### Change in volume per atom and distance to the site's neighbours of point defects in crystals that contain nitrogen

We calculated the change in volume per atom and distance to the site's neighbours of 12 point defects in crystals that contain nitrogen with PBEsol, using GPAW 26.7.0, and the results are collected in the following table.

| crystal | crystal structure | defect | change in volume (%) | mean distance to neighbours (Å) |
|---|---|---|---|---|
| B2PN | P3m1 | 25% Ge | 1.320 | 1.9685 |
| ScTi3N4 | Cmmm | 25% C | 1.740 | 2.1394 |
| ScInN2 | I4_1/amd | 12.5% Cd | 0.092 | 2.3512 |
| Hf4Ti2C3N3 | C2/m | 16.7% B | 0.841 | 2.2351 |
| Ba3BiN | P6_3/mmc | 16.7% Al | 0.239 | 3.9326 |
| TaNbN2 | Pmm2 | 25% C | 1.262 | 2.2217 |
| AlN | zinc blende | 12.5% Zn | 1.457 | 1.9875 |
| HfNb5N6 | P-6m2 | 16.7% C | 1.061 | 2.1881 |
| ZrHfN2 | P-6m2 | 25% C | 2.061 | 2.2681 |
| GaInN2 | Pmn2_1 | 25% S | 17.913 | 2.4339 |
| AlBN2 | P-4m2 | 6.25% O, −1% biaxial strain in the (001) plane | 0.125 | 1.8943 |
| ScAlN2 | R-3m | 12.5% Si | 13.256 | 2.4135 |

The largest change in volume per atom in the table is that of GaInN2 with 25% S, at 17.913 %, whereas ScInN2 with 12.5% Cd, at 0.092 %, has the smallest. The distance to the site's neighbours and the change in volume per atom appear to be unrelated in this table.